The following table holds the effective electron mass and minimum direct gap of 6 crystals of space group P3 that contain oxygen. All values come from calculations with r2SCAN in the unnamed code.

| crystal | electron mass (mₑ) | minimum direct gap (eV) |
|---|---|---|
| K4TaSbO6 | 1.32 | 3.6 |
| Ba2Sc3GaO8 | 0.51 | 3.9 |
| Ba2Al3InO8 | 0.49 | 3.6 |
| Ba2ScAl3O8 | 0.48 | 4.4 |
| Ba2Al3GaO8 | 0.45 | 4.5 |
| Ba2GaIn3O8 | 0.33 | 2.1 |

Comparing the effective electron mass with the minimum direct gap, we see no consistent pattern. K4TaSbO6 has the largest effective electron mass in the table (1.32 mₑ), and Ba2GaIn3O8 has the smallest effective electron mass (0.33 mₑ).